For 12 point defects in crystals that contain aluminium, I calculated the maximum gap near the Fermi level and maximum atomic spin moment with HSE06 in VASP, and the results are in the table below. The crystal structures were relaxed with PBEsol before these calculations.

| crystal | crystal structure | defect | max. gap near the Fermi level (eV) | max. spin moment of an atom (μB) |
|---|---|---|---|---|
| Al3NO3 | R-3m | C-doped, cell of 28 atoms | 2.71 | 0.40 |
| AlInCdO4 | Cm | In vacancy, −1.6% biaxial strain in the (11-20) plane, cell of 27 atoms | 1.56 | 0.49 |
| GaAlP2 | R3m | Al-on-P antisite (next to 1 Al and 3 Ga), cell of 28 atoms | 0.55 | 0.16 |
| Al2SiO5 | Cmcm | Al-on-Si antisite, cell of 48 atoms | 6.67 | 0.27 |
| Al4Te2SeS | – | As-doped, sheet, cell of 32 atoms | 1.32 | 0.28 |
| ScAlO3 | R32 | Ti-doped, cell of 40 atoms | 3.06 | 0.81 |
| Cs2AlAgCl6 | Fm-3m | Ag vacancy, cell of 39 atoms | 3.67 | 0.14 |
| LaAlO3 | R-3c | Pb-doped, cell of 40 atoms | 4.48 | 0.25 |
| Al7AsP6 | Cm | Al vacancy (site 4 of 7), cell of 41 atoms | 1.03 | 0.27 |
| Al2CoO4 | spinel | Au-doped, cell of 28 atoms | 3.01 | 2.69 |
| Al2Ga2InAs5 | R3m | As vacancy (next to 1 Ga and 3 In), cell of 29 atoms | 0.56 | 0.13 |
| AlAgO2 | P6_3/mmc | N-doped, cell of 32 atoms | 1.69 | 0.24 |

The maximum atomic spin moment and the maximum gap near the Fermi level don't seem to be related in any clear way here. A mean maximum gap near the Fermi level of 3.31 eV holds for the 7 crystals that contain oxygen, compared with 1.43 eV for the others.